# Tabulated density of states near the Fermi level, formation energy and mean nearest-neighbour distance of crystals that contain tantalum

For 19 crystals that contain tantalum, the density of states near the Fermi level, formation energy and mean nearest-neighbour distance were calculated with PBEsol in Quantum ESPRESSO. The results are given in the following table.

| crystal | DOS within 0.2 eV of the Fermi level (states/eV per atom) | formation energy (eV/atom) | mean nearest-neighbour distance (Å) |
|---|---|---|---|
| Li3TaTe4 (Pm-3m) | 1.0 | 0.42 | 2.9181 |
| TaWGe (P3m1) | 0.6 | 0.26 | 2.6463 |
| Ti3Ta2Cu5 (P3m1) | 1.0 | 0.16 | 2.6237 |
| Ta2V (I4/mmm) | 1.5 | 0.03 | 2.7125 |
| Ta2CoCu (P4/mmm) | 0.9 | 0.01 | 2.6885 |
| TaGaNi3Cu3 (Pmmm) | 1.0 | -0.08 | 2.4868 |
| TaWMo2As4 (Pmm2) | 0.5 | -0.25 | 2.5481 |
| TaGaPt2 (Heusler) | 0.6 | -0.45 | 2.7349 |
| Ta2B (I4/mcm) | 0.5 | -0.56 | 2.4480 |
| TiTaSi4 (F222) | 0.3 | -0.63 | 2.5301 |
| HfTa3C4 (P4/mmm) | 0.3 | -0.77 | 2.2248 |
| TiTaNbC3 (I4mm) | 0.3 | -0.78 | 2.1621 |
| Zr3TaC4 (Pm-3m) | 0.2 | -0.89 | 2.3024 |
| TaNbMoP3 (R3) | 0.4 | -0.96 | 2.4864 |
| Ta2MoN3 (P-6m2) | 0.4 | -1.06 | 2.1957 |
| TaNbN2 (Pmma) | 0.2 | -1.32 | 2.1912 |
| Ta2NbN3 (P-6) | 0.1 | -1.39 | 2.0710 |
| LiTaF3 (P6_3/mmc) | 0.9 | -1.88 | 1.8723 |
| Ba2TiTaO6 (P4/mmm) | 0.2 | -3.15 | 2.1647 |

As a rule, though not without exceptions, the crystals with the larger mean nearest-neighbour distance are also those with the higher formation energy. The tendency is not followed by TaGaPt2 and Ti3Ta2Cu5. Here TaGaPt2 has the larger mean nearest-neighbour distance, 2.7349 Å compared with 2.6237 Å, while its formation energy of -0.45 eV/atom is lower than the value of 0.16 eV/atom for Ti3Ta2Cu5. For Ta2MoN3 and Ba2TiTaO6, the mean nearest-neighbour distance differs only slightly (2.1957 Å against 2.1647 Å), whereas the formation energy differs markedly (-1.06 eV/atom against -3.15 eV/atom).